Density of states near the Fermi level and Fermi velocity of crystals of space group R-3m

In this section we compare 15 crystals of space group R-3m. With LDA in FLEUR, we calculate their density of states near the Fermi level and Fermi velocity, which the table lists. The crystal structures come from an earlier relaxation with PBEsol.

```
crystal  DOS within 0.2 eV of the Fermi level (states/eV per atom)  mean Fermi velocity (×10⁵ m/s)
SrCa                                                          1.26                             2.7
ThBi                                                          1.07                             5.4
AlCoNi2                                                       0.97                             2.9
VCdBi2                                                        0.70                             3.4
NaTiSe2                                                       0.69                             2.8
Ni2PI                                                         0.67                             3.9
PdGeO2                                                        0.62                             2.5
In2AsP                                                        0.54                             7.2
ZrCdBi2                                                       0.47                             6.3
Ti2AlN                                                        0.46                             3.2
Ga2AsP                                                        0.46                             8.4
Ga2TeS                                                        0.41                             8.9
InAgSe2                                                       0.38                             4.9
Al2AsP                                                        0.32                             7.2
Au                                                            0.29                            12.7
```

The highest Fermi velocity we find is that of Au, 12.7 ×10⁵ m/s, and the lowest Fermi velocity is that of PdGeO2, 2.5 ×10⁵ m/s. Most crystals follow one pattern here: the higher the density of states near the Fermi level, the lower the Fermi velocity. Compared with PdGeO2, ThBi goes against the trend. It has a higher density of states near the Fermi level, 1.07 states/eV per atom instead of 0.62 states/eV per atom, and still its Fermi velocity of 5.4 ×10⁵ m/s is higher than the 2.5 ×10⁵ m/s of PdGeO2. Likewise, In2AsP does not follow the tendency when we compare it with InAgSe2. Its density of states near the Fermi level is higher, 0.54 states/eV per atom against 0.38 states/eV per atom, but its Fermi velocity is higher, 7.2 ×10⁵ m/s against 4.9 ×10⁵ m/s. The mean Fermi velocity is 7.6 ×10⁵ m/s for the 3 crystals that contain arsenic, compared with 5.0 ×10⁵ m/s for the rest of the table. Along Al2AsP 7.2 ×10⁵ m/s, Ga2AsP 8.4 ×10⁵ m/s, In2AsP 7.2 ×10⁵ m/s, where each step swaps one element for the next member of its group, the Fermi velocity shows no consistent trend.